## The maximum atomic spin moment and mean nearest-neighbour distance of single layers that contain chlorine

This table collects 12 single layers that contain chlorine together with their maximum atomic spin moment and mean nearest-neighbour distance. The values come from calculations with PBE, run in VASP.

```
crystal,max. spin moment of an atom (μB),mean nearest-neighbour distance (Å)
MnCl2,4.5,2.55
MnZnCl4,4.4,2.51
MgMnZn2Cl8,4.4,2.50
FeCl3,3.9,2.40
IrRuCl6,0.7,2.37
MnZnPCl,4.3,2.38
VAsCl,0.8,2.45
MgMnCl4,4.5,2.53
Mg3CuCl8,0.5,2.46
ZnCuPCl,0.2,2.31
FeCl2,3.5,2.47
Cr2ICl5,2.9,2.40
```

If you take only the 5 crystals that contain manganese, their maximum atomic spin moment averages 4.4 μB, compared with 1.8 μB for the rest. Crystals with a larger maximum atomic spin moment mostly have a larger mean nearest-neighbour distance as well. Here is one case that does not fit: the maximum atomic spin moment is 4.3 μB for MnZnPCl and 0.5 μB for Mg3CuCl8, while the mean nearest-neighbour distance is 2.38 Å for MnZnPCl and 2.46 Å for Mg3CuCl8, so MnZnPCl has the smaller mean nearest-neighbour distance of the two.